### Table of longitudinal speed of sound and volume per atom for crystals with the zinc-blende structure

The longitudinal speed of sound and volume per atom of 13 crystals with the zinc-blende structure were obtained from PET-OMAD-S calculations run in UPET, and the results are tabulated here.

```
crystal,longitudinal speed of sound (km/s),volume per atom (Å³)
BAs,7.289,13.6
LiI,2.226,31.7
BeS,8.552,14.2
PdTe,3.503,26.6
AgBr,2.755,28.9
NbC,6.668,13.8
GePb,2.665,31.6
AgI,2.582,33.8
GaBi,2.848,31.6
HgS,3.174,25.3
CuS,4.902,16.8
MgS,6.183,22.5
CuBr,3.525,21.8
```

Crystals with a higher longitudinal speed of sound mostly had a smaller volume per atom. The tendency did not hold for BeS and BAs. BeS had a longitudinal speed of sound of 8.552 km/s and a volume per atom of 14.2 Å³, while BAs had 7.289 km/s and 13.6 Å³, so the higher longitudinal speed of sound came with the larger volume per atom. The volume per atom ranged from 13.6 Å³ for BAs to 33.8 Å³ for AgI.